## A look at density of states near the Fermi level and mean nearest-neighbour distance in films that contain nitrogen

For 11 films that contain nitrogen, the density of states near the Fermi level and mean nearest-neighbour distance listed here come from calculations with r2SCAN, carried out in the unnamed code.

\begin{tabular}{lrrrr}
\hline
crystal & crystal structure & film & DOS within 0.2 eV of the Fermi level (states/eV per atom) & mean nearest-neighbour distance (Å) \\
\hline
MgSc2N(11-20) & P6\_3/mmc & 8.0 Å & 0.96 & 2.3629 \\
NbN(11-20) & WC type & 10.4 Å & 0.43 & 2.1663 \\
TaMoN(110) & P4/nmm & 4.3 Å & 0.49 & 2.1547 \\
WN(11-20) & WC type & 9.9 Å & 0.40 & 2.1427 \\
HfVN2(001) & Pmmn & 15.3 Å & 0.47 & 2.1233 \\
TiNb3C2N2(11-20) & P-6m2 & 7.6 Å & 0.58 & 2.0796 \\
TiN(001) & rock salt & 6.3 Å & 0.39 & 2.0540 \\
ScCu2N2Cl(11-20) & P-6m2 & 6.3 Å & 0.74 & 1.9970 \\
VMoN2(11-20) & P6\_3/mmc & 4.2 Å & 0.73 & 1.9845 \\
Ti2N(001) & rutile & 4.6 Å & 0.97 & 1.9546 \\
Ti3AlN4(11-20) & P3m1 & 6.4 Å & 0.34 & 1.8803 \\
\hline
\end{tabular}

Knowing the mean nearest-neighbour distance of a crystal here says little about its density of states near the Fermi level, as the two do not follow each other in any clear way. At one end of the range stands MgSc2N(11-20), whose mean nearest-neighbour distance of 2.3629 Å is the largest here. At the other end is Ti3AlN4(11-20), with 1.8803 Å.